Calculations with PBEsol in the unnamed plane-wave code gave the density of states near the Fermi level, distance to the site's neighbours, substitution energy and change in volume per atom of 7 manganese-doped crystals that contain ruthenium. The table below shows the results.

| crystal | crystal structure | defect | DOS within 0.4 eV of the Fermi level (states/eV per atom) | mean distance to neighbours (Å) | substitution energy (eV) | change in volume (%) |
|---|---|---|---|---|---|---|
| RuO2 | P4_2/mnm | Mn-doped, cell of 24 atoms | 0.657 | 1.90 | -1.750 | -1.4 |
| Ba4LaRu3O12 | C2/m | Mn-doped, cell of 40 atoms | 0.378 | 1.93 | -2.063 | -0.3 |
| RuSi | CsCl type | Mn-doped, cell of 32 atoms | 0.170 | 2.45 | 0.392 | -1.0 |
| AlRu | CsCl type | Mn-doped, cell of 32 atoms | 0.762 | 2.55 | 1.107 | -0.3 |
| NiRuSi | Pm | Mn-doped, cell of 24 atoms | 0.706 | 2.61 | 0.504 | 0.6 |
| VRu | CsCl type | Mn-doped, cell of 32 atoms | 1.362 | 2.62 | -0.034 | 0.0 |
| Ru | hcp | Mn-doped, cell of 36 atoms | 0.780 | 2.63 | -0.009 | -0.5 |

Among these crystals, the distance to the site's neighbours is largest for Mn-doped Ru and smallest for Mn-doped RuO2. The values are 2.63 Å and 1.90 Å. The distance to the site's neighbours and the density of states near the Fermi level tend to rise together. A larger distance to the site's neighbours usually goes with a higher density of states near the Fermi level. Compare Mn-doped RuSi and Mn-doped RuO2. The distance to the site's neighbours is 2.45 Å for Mn-doped RuSi and 1.90 Å for Mn-doped RuO2. The density of states near the Fermi level is 0.170 states/eV per atom for Mn-doped RuSi and 0.657 states/eV per atom for Mn-doped RuO2. So Mn-doped RuSi has the larger distance to the site's neighbours but the lower density of states near the Fermi level. Mn-doped VRu and Mn-doped Ru show how the density of states near the Fermi level can differ at a similar distance to the site's neighbours. The distance to the site's neighbours is 2.62 Å and 2.63 Å. The density of states near the Fermi level is 1.362 states/eV per atom and 0.780 states/eV per atom. The defect energies assume neutral defects. Atoms are exchanged with the pure elements.